## Computed electron affinity, ionisation energy and maximum atomic spin moment across films that contain oxygen

Below are the calculated electron affinity, ionisation energy and maximum atomic spin moment of 7 films that contain oxygen. All values were obtained with HSE06 in the unnamed code.

| crystal | crystal structure | film | electron affinity (eV) | ionisation energy (eV) | max. spin moment of an atom (μB) |
|---|---|---|---|---|---|
| CuWO4(010) | P2/c | 5.5 Å | 5.5 | 8.256 | 0.79 |
| Mg4VO5(001) | I4/m | 6.4 Å | 1.4 | 2.897 | 2.41 |
| NiMoO4(110) | Cmcm | 9.4 Å | 3.3 | 6.323 | 1.76 |
| Ba2CuP2O8(001) | C2/m | 19.8 Å | 3.1 | 6.670 | 0.77 |
| MoO2(111) | fluorite | 8.5 Å | 3.8 | 6.119 | 1.42 |
| MgVO3(010) | Cmcm | 15.2 Å | 3.1 | 6.663 | 0.78 |
| Nb2Cu3O8(001) | P-1 | 17.3 Å | 5.7 | 8.633 | 0.76 |

The ionisation energy ranges from 2.897 eV for Mg4VO5(001) to 8.633 eV for Nb2Cu3O8(001). In most cases, a larger maximum atomic spin moment goes with a lower ionisation energy. CuWO4(010) and Ba2CuP2O8(001) run against this tendency: CuWO4(010) has the larger maximum atomic spin moment (0.79 μB against 0.77 μB), yet its ionisation energy is higher (8.256 eV against 6.670 eV). The mean ionisation energy is 7.853 eV among the 3 crystals that contain copper and 5.500 eV among the others.